This entry gives formation energy and transverse speed of sound for 16 crystals of space group C2/m. The values come from MACE-MPA-0 calculations in MACE 0.3.16. Unlike the other columns, the mean atomic mass is derived from the formula.

| crystal | formation energy (eV/atom) | mean atomic mass (u) | transverse speed of sound (km/s) |
|---|---|---|---|
| FeAu3 | 0.14 | 161.69 | 1.4 |
| CoNiRu | 0.12 | 72.90 | 3.2 |
| Si5Ge | 0.01 | 35.51 | 4.1 |
| Al4Cu | -0.03 | 34.29 | 2.3 |
| ScHf3Al2Ga2 | -0.40 | 96.73 | 2.7 |
| SrCaCd4Sb4 | -0.49 | 106.44 | 1.5 |
| ZrSi3Ge2N8 | -0.49 | 30.91 | 5.2 |
| Al6GaInN8 | -0.82 | 28.66 | 5.5 |
| Ti6C5 | -0.90 | 31.57 | 5.8 |
| Al6Pt5Ru | -0.94 | 103.20 | 2.2 |
| Ti2Ta4N3 | -1.08 | 95.73 | 3.0 |
| Ge3PbO8 | -1.51 | 46.09 | 3.7 |
| Ti6CN5 | -1.66 | 30.77 | 6.0 |
| Al2GaAg3O6 | -1.85 | 45.27 | 3.2 |
| NaScSn2O6 | -2.15 | 40.14 | 2.9 |
| Ti3Pb2O8 | -2.64 | 52.77 | 2.4 |

- The transverse speed of sound of Ti6CN5 is 6.0 km/s, the highest here. The transverse speed of sound of FeAu3 is 1.4 km/s, the lowest here.
- A higher mean atomic mass mostly goes with a lower transverse speed of sound in this table.
- Compare CoNiRu with Al4Cu. CoNiRu has the higher mean atomic mass (72.90 u against 34.29 u), but its transverse speed of sound is higher (3.2 km/s against 2.3 km/s).
- Crystals that contain nitrogen number 4. On average their transverse speed of sound is 4.9 km/s. For the remaining crystals it is 3.0 km/s.